# Computed minimum optical phonon frequency and band gap for crystals that contain calcium

The table reports minimum optical phonon frequency and band gap for 10 crystals that contain calcium. These values were not measured but calculated, with PBE+D3(BJ) in the unnamed plane-wave code. The mean atomic mass listed in the table is obtained from the formula alone, not from the calculations.

```
crystal        structure  min. optical phonon at Γ (cm⁻¹)  band gap (eV)  mean atomic mass (u)
CaCl2               R-3m                              164          5.179                  37.0
CaHBr             P4/nmm                               85          3.863                  40.3
CaCdCl4             P2/m                               53          3.791                  49.0
CaCdBr4             P2/m                               48          3.018                  78.7
CaBiS2F           P4/nmm                               30          0.800                  66.4
Ca2BrCl3            P3m1                               27          4.957                  44.4
CaAsTe3              R-3                               24          0.808                  99.6
Sr2CaCu2Sb2O8     I4/mmm                             -290          0.000                  47.6
Sr2CaCu2As2O8     I4/mmm                             -330          0.000                  41.3
CaHgH3F             Amm2                            -1420          0.000                  43.8
```

A broad positive relation between band gap and minimum optical phonon frequency is seen: the crystals with a larger band gap mostly show a higher minimum optical phonon frequency. The tendency does not hold for Ca2BrCl3 and CaCdCl4. With a band gap of 4.957 eV, Ca2BrCl3 exceeds CaCdCl4 (3.791 eV), but its minimum optical phonon frequency, 27 cm⁻¹, is lower than that of CaCdCl4, 53 cm⁻¹. A mean band gap of 4.642 eV is obtained for the 3 crystals that contain chlorine, and one of 1.213 eV for the rest. Where a negative frequency appears in the table, an imaginary mode is indicated, and the structure cannot be regarded as stable in this form. It should be kept in mind that such calculations do not establish whether each of these crystals can be synthesized. Some are known only as computed structures.